# Crystals of space group P6_3/mmc that contain selenium: elastic constant C13 and lattice parameter a

We calculate the elastic constant C13 and lattice parameter a of 7 crystals of space group P6_3/mmc that contain selenium. We use SevenNet-0 and run the calculations in SevenNet. The table below shows the results. The formula fixes the mean atomic mass. The calculations do not produce it.

| crystal | C13 (GPa) | mean atomic mass (u) | a (Å) |
|---|---|---|---|
| AlAuSe2 | 46.6 | 95.47 | 3.8133 |
| GaInSe3 | 40.1 | 84.29 | 4.2926 |
| InCuSe2 | 33.7 | 84.08 | 4.0880 |
| ScInSe3 | 33.2 | 79.34 | 4.3898 |
| AlInSe3 | 43.5 | 75.74 | 4.2791 |
| Zr2SeC | 94.9 | 68.36 | 3.4922 |
| Na2Se | 13.9 | 41.65 | 4.8927 |

At the top of the elastic constant C13 scale stands Zr2SeC, with 94.9 GPa. At the bottom stands Na2Se, with 13.9 GPa. As a rule, a higher elastic constant C13 comes with a smaller lattice parameter a. The rule is a tendency, not a law. InCuSe2 has an elastic constant C13 of 33.7 GPa and a lattice parameter a of 4.0880 Å. GaInSe3 has a higher elastic constant C13, 40.1 GPa. Its lattice parameter a, 4.2926 Å, is nonetheless larger. This pair goes against the trend.